# Results: density of states near the Fermi level and work function of films that contain cobalt

Listed below are 9 films that contain cobalt and their density of states near the Fermi level and work function, each computed in SIESTA with PBE. All structures were relaxed beforehand with PBEsol, and these geometries were kept for the present calculations.

\begin{tabular}{lrrrr}
\hline
crystal & crystal structure & film & DOS within 0.2 eV of the Fermi level (states/eV per atom) & work function (eV) \\
\hline
TaCo3(111) & Cu3Au type & 8.3 Å & 1.58 & 4.6 \\
CoRu(110) & P4/mmm & 7.2 Å & 1.54 & 4.6 \\
CoRh(10-11) & R-3m & 9.0 Å & 1.45 & 4.5 \\
MnFeCo(100) & Fmm2 & 5.5 Å & 1.33 & 3.5 \\
Al6Co2RhRu3(100) & P2/m & 6.2 Å & 0.90 & 4.6 \\
TiTaCo2Si2(100) & Pmn2\_1 & 5.5 Å & 0.89 & 4.2 \\
CoSe(10-10) & NiAs type & 12.3 Å & 0.89 & 4.7 \\
LaCo2P2(101) & I4/mmm & 7.1 Å & 0.62 & 4.0 \\
CoNi2Si6(100) & I4/mmm & 7.6 Å & 0.28 & 4.8 \\
\hline
\end{tabular}

The lowest density of states near the Fermi level was calculated for CoNi2Si6(100), 0.28 states/eV per atom, whereas TaCo3(111) reaches the highest density of states near the Fermi level in the set, 1.58 states/eV per atom. For the crystals listed here, the work function and the density of states near the Fermi level appear to be unrelated.